Comparing Poisson's ratio, volume per atom and elastic constant C44 in crystals that contain zinc

Let me start with what is in the table: 10 crystals that contain zinc and their Poisson's ratio, volume per atom and elastic constant C44, each value from a LAMMPS calculation with Stillinger-Weber.

```
crystal           Poisson's ratio  volume per atom (Å³)  C44 (GPa)
Zn5Te4Se (R3m)             0.3241                27.195         23
Zn4CdS5 (R3m)              0.3360                20.725         25
ZnCd7Te8 (P3m1)            0.3041                33.187         18
Zn3HgSeS3 (R3m)            0.3322                21.924         30
Zn4TeS3 (P3m1)             0.3495                22.195         26
Zn4Te3Se (P-43m)           0.3234                26.892         30
Zn4CdSe3S2 (R3m)           0.2940                22.622         32
Zn2TeS (R3m)               0.3299                24.275         28
Zn5Te2Se3 (R3m)            0.3166                25.099         26
Zn2CdHgS4 (R3m)            0.3256                22.230         26
```

Broadly, crystals with a larger volume per atom have a lower Poisson's ratio, though not every pair follows this. One exception is Zn5Te4Se against Zn4CdSe3S2: Zn5Te4Se has the larger volume per atom (27.195 Å³ against 22.622 Å³), yet its Poisson's ratio is higher, 0.3241 against 0.2940.